The values in the following table are the electron affinity and ionisation energy of 7 films that contain copper. I obtained them from r2SCAN+D4 calculations carried out in the unnamed code.

\begin{tabular}{lrrrr}
\hline
crystal & crystal structure & film & electron affinity (eV) & ionisation energy (eV) \\
\hline
SrCu2O3(100) & Pmmn & 4.0 Å & 4.4 & 4.458 \\
Cu2SiS3(110) & Cmc2\_1 & 16.3 Å & 3.9 & 5.366 \\
GaCuO2(11-20) & R-3m & 7.4 Å & 3.7 & 4.666 \\
LaCuO2(10-10) & R-3m & 6.7 Å & 3.5 & 3.837 \\
Li4CuAgSb2(11-20) & R3m & 9.2 Å & 3.0 & 3.495 \\
CaCu2S2(11-20) & P-3m1 & 3.8 Å & 2.3 & 4.093 \\
Ba2Cu2O3(100) & C2/m & 6.5 Å & 1.4 & 3.434 \\
\hline
\end{tabular}

Of the crystals listed, SrCu2O3(100) has the largest electron affinity, 4.4 eV, and Ba2Cu2O3(100) the smallest, 1.4 eV. Where one crystal has a higher ionisation energy than another, its electron affinity is usually larger too. Compare Cu2SiS3(110) and SrCu2O3(100). Although the ionisation energy of Cu2SiS3(110) (5.366 eV) is higher than that of SrCu2O3(100) (4.458 eV), the electron affinity of Cu2SiS3(110) (3.9 eV) is smaller than that of SrCu2O3(100) (4.4 eV). A near match in ionisation energy (3.495 eV for Li4CuAgSb2(11-20), 3.434 eV for Ba2Cu2O3(100)) does not bring a match in electron affinity, which is 3.0 eV and 1.4 eV respectively.